For 8 crystals of space group Pmm2 that contain oxygen, effective hole mass and minimum direct gap were calculated with mBJ using VASP. The results are listed below. Before the calculations, each structure was relaxed with r2SCAN. The calculations do not establish that all listed crystals can be made. Some exist only on paper.

```json
[
  {"crystal": "TaAlPb2O6", "hole mass (mₑ)": 0.604, "minimum direct gap (eV)": 2.4},
  {"crystal": "ZrSn2Pb3O9", "hole mass (mₑ)": 0.882, "minimum direct gap (eV)": 3.1},
  {"crystal": "ZrSnPb2O6", "hole mass (mₑ)": 1.058, "minimum direct gap (eV)": 3.8},
  {"crystal": "TaPb2BiO6", "hole mass (mₑ)": 1.473, "minimum direct gap (eV)": 2.7},
  {"crystal": "CaZr2PbO6", "hole mass (mₑ)": 2.748, "minimum direct gap (eV)": 4.4},
  {"crystal": "ZrSiGe2O6", "hole mass (mₑ)": 0.713, "minimum direct gap (eV)": 3.3},
  {"crystal": "Ta2O5", "hole mass (mₑ)": 2.117, "minimum direct gap (eV)": 4.0},
  {"crystal": "NbPb2AsO6", "hole mass (mₑ)": 0.288, "minimum direct gap (eV)": 1.3}
]
```

Effective hole mass is largest for CaZr2PbO6 (2.748 mₑ) and smallest for NbPb2AsO6 (0.288 mₑ). The table shows a tendency for effective hole mass to be larger where minimum direct gap is larger. Compare ZrSiGe2O6 and TaPb2BiO6: ZrSiGe2O6 has the larger minimum direct gap (3.3 eV, 2.7 eV), yet its effective hole mass of 0.713 mₑ is smaller than that of TaPb2BiO6, 1.473 mₑ.